## Computed defect formation energy and maximum shift of a host atom for point defects in crystals that contain antimony

For 7 point defects in crystals that contain antimony, the table gives the defect formation energy and maximum shift of a host atom as SevenNet-0 calculations in SevenNet yield them.

```
crystal     crystal structure                                                       defect  defect formation energy (eV)  max. shift of a host atom (Å)
GaInSb2                 P-4m2                             F interstitial, cell of 33 atoms                          -1.8                          0.112
Bi2Sb4Te9                   –            Te vacancy (site 8 of 9), sheet, cell of 29 atoms                           0.7                          0.198
AlInSbN                  P3m1            Sb-on-In antisite (3-fold site), cell of 32 atoms                           0.9                          0.152
Ga6SbAs5                 P31m                            Cu interstitial, cell of 37 atoms                           0.9                          0.156
SnBiSbTe4                   –  Te vacancy (next to 3 Sb and 3 Sn), sheet, cell of 27 atoms                           1.2                          0.188
Al6Sb3As2P               P31m   P-on-Al antisite (next to 1 As and 3 Sb), cell of 36 atoms                           1.3                          0.064
GaIn3SbP3                  Pm   Sb-on-In antisite (next to 3 P and 1 Sb), cell of 32 atoms                           0.8                          0.138
```

The defect formation energy ranges from -1.8 eV for the F interstitial in GaInSb2 to 1.3 eV for the P-on-Al antisite in Al6Sb3As2P. Across the table, the defect formation energy and the maximum shift of a host atom appear unrelated. Of the crystals in the table, 3 contain indium. Their mean defect formation energy is 0.0 eV, against 1.0 eV for the remainder.

All defects here are neutral. Their energies assume that atoms are exchanged with the pure elements.